Calculated band gaps of crystals that contain indium

The table below lists the band gaps of 14 crystals that contain indium, calculated with G0W0@PBE in VASP. All calculations use structures relaxed beforehand with r2SCAN. No calculation is needed for the mean atomic mass, which is determined by the formula.

<table>
<tr><th>crystal</th><th>mean atomic mass (u)</th><th>band gap (eV)</th></tr>
<tr><td>Al3InO6 (R-3)</td><td>29.2</td><td>6.1</td></tr>
<tr><td>InBO3 (R-3c)</td><td>34.7</td><td>4.9</td></tr>
<tr><td>In2SiGeO7 (Cm)</td><td>40.2</td><td>4.4</td></tr>
<tr><td>ScInO3 (P3m1)</td><td>41.6</td><td>3.3</td></tr>
<tr><td>Ga3InN4 (P3m1)</td><td>47.5</td><td>1.5</td></tr>
<tr><td>Al3In3AsP5 (Cm)</td><td>54.6</td><td>2.2</td></tr>
<tr><td>Ga3InP4 (P3m1)</td><td>56.0</td><td>1.6</td></tr>
<tr><td>Ga2In2AsP3 (Pm)</td><td>67.1</td><td>0.9</td></tr>
<tr><td>ScAlGaInAs4 (Pm)</td><td>69.5</td><td>1.2</td></tr>
<tr><td>AlGaIn2As3P (Cm)</td><td>72.8</td><td>1.1</td></tr>
<tr><td>AlInAs2 (Cm)</td><td>72.9</td><td>1.3</td></tr>
<tr><td>AlIn3As4 (P-43m)</td><td>83.9</td><td>0.8</td></tr>
<tr><td>InBr (Cmcm)</td><td>97.4</td><td>1.9</td></tr>
<tr><td>InI (Cmcm)</td><td>120.9</td><td>2.0</td></tr>
</table>

Where the mean atomic mass is higher, the band gap is in most cases smaller. Compared with Ga2In2AsP3, InI has the higher mean atomic mass (120.9 u against 67.1 u), but its band gap, 2.0 eV, is larger than the 0.9 eV of Ga2In2AsP3. The band gap ranges from 0.8 eV for AlIn3As4 to 6.1 eV for Al3InO6. Split by whether they contain oxygen, the crystals give mean values of band gap of 4.7 eV for the 4 that do and 1.4 eV for those that do not.